SevenNet was used with SevenNet-0 to calculate the transverse speed of sound, shear modulus and minimum optical phonon frequency of 8 crystals of three elements. The table gives the results.

| crystal | transverse speed of sound (km/s) | shear modulus (GPa) | min. optical phonon at Γ (cm⁻¹) |
|---|---|---|---|
| ZnCd2O3 (P-6m2) | 1.97 | 25 | 53.01 |
| ZrNbSi4 (P2/c) | 3.13 | 51 | 83.13 |
| LiBiO3 (R-3c) | 2.73 | 51 | -166.29 |
| FeNi2Pt (R-3m) | 2.32 | 66 | 60.41 |
| Y4AlN5 (I4/mmm) | 4.16 | 95 | -341.93 |
| HfTiN2 (Pmmn) | 3.35 | 111 | 91.53 |
| HfTi2N3 (Immm) | 3.73 | 117 | 127.84 |
| HfTi2N3 (I4/mmm) | 3.83 | 123 | 106.19 |

The shear modulus is highest for HfTi2N3 (I4/mmm) and lowest for ZnCd2O3. The values are 123 GPa and 25 GPa. Where the shear modulus is higher, the transverse speed of sound is mostly higher too. HfTi2N3 (Immm) is an exception. Its shear modulus is higher than that of Y4AlN5, 117 GPa against 95 GPa. Yet its transverse speed of sound is lower, 3.73 km/s against 4.16 km/s. Averaged over the 4 crystals that contain nitrogen, the shear modulus is 112 GPa. Averaged over the others, it is 48 GPa.

In the table, negative phonon frequencies stand for imaginary ones. An imaginary frequency means the structure is not stable in this form.